## Films that contain phosphorus: calculated ionisation energy and band gap

Each row of the table below is one of 8 films that contain phosphorus. The columns give the ionisation energy and band gap, which we calculated with PBE in GPAW. The structures used here came from an earlier relaxation with LDA.

```
crystal         crystal structure    film  ionisation energy (eV)  band gap (eV)
In3AsP2(11-20)               P3m1   6.3 Å                   5.009            0.5
GaPO4(110)                 C222_1   4.8 Å                   8.098            4.6
GaIn2AsP2(010)               Imm2  18.3 Å                   4.956            1.0
InCuPI(11-20)                 R3m   6.2 Å                   4.959            0.8
ZnSnP2(110)                 I-42d   7.9 Å                   5.095            0.7
AlInAsP(11-20)                R3m   8.1 Å                   5.203            1.3
Ga3AsP2(11-20)               P3m1   3.9 Å                   5.440            1.8
GaP(10-10)               wurtzite   6.6 Å                   5.279            1.5
```

Of all the crystals, GaPO4(110) had the highest ionisation energy (8.098 eV), while GaIn2AsP2(010) had the lowest (4.956 eV). The band gap and the ionisation energy tended to move together. Crystals whose band gap was larger mostly had an ionisation energy that was higher.

The trend breaks for GaIn2AsP2(010) and In3AsP2(11-20). Although the band gap of GaIn2AsP2(010) is larger (1.0 eV, compared with 0.5 eV for In3AsP2(11-20)), the ionisation energy of GaIn2AsP2(010) is lower (4.956 eV, compared with 5.009 eV). We split the table into two groups. The 4 crystals that contain indium had a mean ionisation energy of 5.032 eV, and the rest had a mean of 5.978 eV.